Density and band gap across a set of crystals that contain indium

For 17 crystals that contain indium, we calculated the density and band gap with r2SCAN+D3(BJ), running VASP 6.6.1. Here is what came out.

| crystal | density (g/cm³) | band gap (eV) |
|---|---|---|
| Al3InP4 (P-43m) | 3.10 | 2.040 |
| InB5N6 (P3m1) | 3.31 | 0.000 |
| Al2InAsP4 (P3m1) | 3.49 | 0.000 |
| InB3P2N2 (Cm) | 3.75 | 0.000 |
| AlIn (zinc blende) | 3.88 | 0.000 |
| AlGa4InSe3S3 (Cm) | 4.38 | 1.577 |
| GaIn2AsP2 (P3m1) | 4.95 | 0.863 |
| GaInAsP (P3m1) | 5.04 | 0.573 |
| In6TeSe2S3 (Cm) | 5.08 | 0.973 |
| GaInTe2 (R3m) | 5.51 | 0.529 |
| In2TeSe (C2/m) | 6.06 | 0.887 |
| In2Se3 (R-3m) | 6.09 | 0.282 |
| GaInO2 (R3m) | 6.13 | 0.561 |
| In5BiSe9 (Cm) | 6.28 | 1.038 |
| La3In (Cu3Au type) | 6.91 | 0.000 |
| InBiTe3 (Cm) | 7.07 | 0.321 |
| TaInSe4 (P-6m2) | 7.14 | 0.000 |

We see no clear relation between the density and the band gap in this table. Not every crystal in this list is known to be makeable, and calculations like these cannot tell us. Some exist only on paper.